The values in the table are not measured but calculated: densities of states near the Fermi level for 11 crystals of space group C2/m, obtained with WC in Quantum ESPRESSO 7.5. Before these calculations, the structures were relaxed with a different method, r2SCAN. The mean atomic mass is taken from the formula, not computed in the calculations.

| crystal | mean atomic mass (u) | DOS within 0.2 eV of the Fermi level (states/eV per atom) |
|---|---|---|
| W2Mo5 | 121.1 | 0.57 |
| HfTa3C4 | 96.2 | 0.29 |
| ZrTa3C4 | 85.3 | 0.30 |
| W2MoSi4Ge2 | 80.1 | 0.12 |
| NbW2Si4Ge2 | 79.8 | 0.29 |
| Ti2Mo3 | 76.7 | 1.07 |
| VW2Si4Ge2 | 75.1 | 0.32 |
| Cu3Ag | 74.6 | 0.30 |
| Al3Ni2Cu3 | 48.6 | 0.34 |
| AlCu | 45.3 | 0.20 |
| ZrTiN2 | 41.8 | 0.41 |

Knowing the mean atomic mass of a crystal here tells us little about its density of states near the Fermi level. Splitting the table helps: the 3 crystals that contain molybdenum average 0.59 states/eV per atom in density of states near the Fermi level, while the others average 0.31 states/eV per atom. Of the crystals in the table, Ti2Mo3 has the highest density of states near the Fermi level, 1.07 states/eV per atom, and W2MoSi4Ge2 the lowest, 0.12 states/eV per atom.